Below are density and Fermi velocity of 10 crystals of two elements, calculated with PBEsol+SOC using VASP 6.6.1.

```
crystal             density (g/cm³)  mean Fermi velocity (×10⁵ m/s)
AgF (rock salt)                7.25                           2.155
TiSe (WC type)                 6.37                           2.251
CdTe (rock salt)               7.35                           5.379
LaTe (rock salt)               6.79                           6.494
WN (WC type)                  16.35                           6.793
LuH2 (fluorite)                9.63                           7.131
Ag3Pt (Cu3Au type)            13.39                           7.168
PtGe (NiAs type)              13.14                           7.543
GaPd (CsCl type)              10.16                           8.795
BeAu (CsCl type)              13.69                          12.780
```

On the whole, Fermi velocity follows density: where the density is higher, the Fermi velocity tends to be higher. Compare WN with GaPd. WN has the higher density, 16.35 g/cm³ against 10.16 g/cm³, and still its Fermi velocity of 6.793 ×10⁵ m/s is lower than the 8.795 ×10⁵ m/s of GaPd. WN and TiSe mark the two ends of the range in density, with 16.35 g/cm³ and 6.37 g/cm³.